Lattice parameter b and shear modulus of crystals of space group P-1

The table lists the lattice parameter b and shear modulus of 9 crystals of space group P-1, calculated with PBEsol in the unnamed code.

| crystal | b (Å) | shear modulus (GPa) |
|---|---|---|
| ZrGe2SnO8 | 4.9387 | 123 |
| SrCaMg2O8 | 5.1494 | 38 |
| Zr2SiSnO8 | 5.5175 | 104 |
| NaLi3PbO4 | 6.2640 | 38 |
| TaNbW2Si8 | 6.4533 | 170 |
| YSc2In2N5 | 6.5903 | 110 |
| Sr3Cu2PbO6 | 7.0033 | 52 |
| LuV4AgO12 | 7.0954 | 23 |
| Al2SiO5 | 7.1408 | 123 |

The shear modulus does not follow the lattice parameter b in any clear way here. TaNbW2Si8 has the highest shear modulus in the table, 170 GPa, and LuV4AgO12 has the lowest shear modulus, 23 GPa.